This table collects 16 point defects in crystals that contain caesium. Their change in volume per atom, maximum atomic spin moment and distance to the site's neighbours were calculated with VASP at the PBEsol level.

| crystal | crystal structure | defect | change in volume (%) | max. spin moment of an atom (μB) | mean distance to neighbours (Å) |
|---|---|---|---|---|---|
| CsRbMnF6 | F-43m | Fe-doped, cell of 36 atoms | -0.243 | 2.70 | 1.806 |
| CsClO3 | R3m | Te-doped, cell of 35 atoms | 1.157 | 0.18 | 1.855 |
| CsCuO2 | Cmcm | 25% Zn | 1.296 | 0.20 | 1.904 |
| Cs2LiInCl6 | Fm-3m | 8.33% O | -1.833 | 0.68 | 2.035 |
| Cs2NaYF6 | Fm-3m | Zr-doped, cell of 40 atoms | -0.725 | 0.72 | 2.121 |
| CsRbSCl6 | F-43m | V-doped, cell of 36 atoms | -0.146 | 1.00 | 2.304 |
| Cs2PdBr4 | P4/mmm | Se-doped, cell of 28 atoms | -0.204 | 0.45 | 2.322 |
| Cs2MnS2 | Ibam | 12.5% P | 0.193 | 4.14 | 2.333 |
| CsRbLiInCl6 | F-43m | Ti-doped, cell of 40 atoms | -1.340 | 0.85 | 2.416 |
| CsCoCl3 | P6_3/mmc | 16.7% Cu | 0.223 | 2.47 | 2.431 |
| Cs2TiCu2Se4 | P4_2/mcm | Mn-doped, cell of 36 atoms | 0.540 | 3.56 | 2.478 |
| Cs3ZnBr5 | I4/mcm | Ga-doped, cell of 36 atoms | 1.038 | 0.32 | 2.551 |
| Cs2YAgCl6 | Fm-3m | Ce-doped, cell of 40 atoms | 1.437 | 0.99 | 2.703 |
| Cs2CuF6 | Fm-3m | 12.5% Rb | -1.654 | 0.46 | 3.079 |
| Cs6BrCl5 | Cmmm | 10% Se | 1.287 | 0.48 | 3.621 |
| CsRbIBr | P4/mmm | 25% Te | -0.184 | 0.42 | 3.656 |

For these crystals, distance to the site's neighbours and change in volume per atom vary largely independently of each other. Of the crystals in the table, 3 contain fluorine. Their mean change in volume per atom is -0.874 %, while the rest average 0.266 %.